Results for crystals with the fcc structure: Poisson's ratio, elastic constant C44 and mean nearest-neighbour distance

Using PET-OMAD-S in UPET 0.3.1, we calculate the Poisson's ratio, elastic constant C44 and mean nearest-neighbour distance for each of 9 crystals with the fcc structure. The table shows the values.

| crystal | Poisson's ratio | C44 (GPa) | mean nearest-neighbour distance (Å) |
|---|---|---|---|
| K | 0.35 | 2 | 4.6489 |
| Ca | 0.30 | 15 | 3.8546 |
| La | 0.47 | 1 | 3.6277 |
| Y | 0.24 | 30 | 3.5179 |
| Hf | 0.38 | 57 | 3.1279 |
| Li | 0.29 | 11 | 3.0581 |
| Ag | 0.34 | 53 | 2.8635 |
| Pd | 0.43 | 66 | 2.7393 |
| Cu | 0.35 | 84 | 2.5202 |

The mean nearest-neighbour distance is largest for K, at 4.6489 Å, and smallest for Cu, at 2.5202 Å. In most cases, a larger mean nearest-neighbour distance goes with a lower elastic constant C44. Y and Li go against this tendency. The mean nearest-neighbour distance of Y is larger (3.5179 Å against 3.0581 Å), yet its elastic constant C44 is higher (30 GPa against 11 GPa).